Calculated values of density and volume per atom for crystals of space group R3m

The following table contains calculated density and volume per atom for 16 crystals of space group R3m. The calculations were done with MACE-MPA-0 in MACE 0.3.16. Note on the mean atomic mass: it follows from the formula and does not depend on the calculations.

```
crystal,density (g/cm³),mean atomic mass (u),volume per atom (Å³)
SiC3,3.22,16.0,8.3
ScAlGa2N4,5.65,33.4,9.8
Sc2AlIn2N5,6.03,41.7,11.5
CsLiNb2O6,4.85,42.2,14.4
MgCdO2,4.82,42.2,14.5
AlIn3N4,6.05,53.4,14.7
CoAgSO,6.63,53.7,13.5
Ti2Ta2NbC5,9.37,61.1,10.8
Li2CdGe2Sn,5.01,65.0,21.6
InAgSO,6.65,67.7,16.9
NaGdSeS,4.82,72.8,25.1
ZnCd4Se2S3,4.81,76.9,26.5
MgZnTe2,4.44,86.2,32.2
In5Sb2As2P,5.26,99.8,31.5
HfGe2Sn,6.36,110.6,28.9
Co3Cu2Pt3,13.80,111.1,13.4
```

I obtain the largest volume per atom for MgZnTe2, with 32.2 Å³, and the smallest for SiC3, with 8.3 Å³. In general, the volume per atom is larger where the mean atomic mass is higher, though not in every case.

For Co3Cu2Pt3 and Li2CdGe2Sn, the trend is reversed: Co3Cu2Pt3 has the higher mean atomic mass of the two (111.1 u and 65.0 u), but the volume per atom of Co3Cu2Pt3 (13.4 Å³) is smaller than that of Li2CdGe2Sn (21.6 Å³). The comparison of Ti2Ta2NbC5 with CsLiNb2O6 gives another exception. The mean atomic mass of Ti2Ta2NbC5, 61.1 u, is higher than the 42.2 u of CsLiNb2O6, whereas the volume per atom of Ti2Ta2NbC5, 10.8 Å³, is smaller than the 14.4 Å³ of CsLiNb2O6.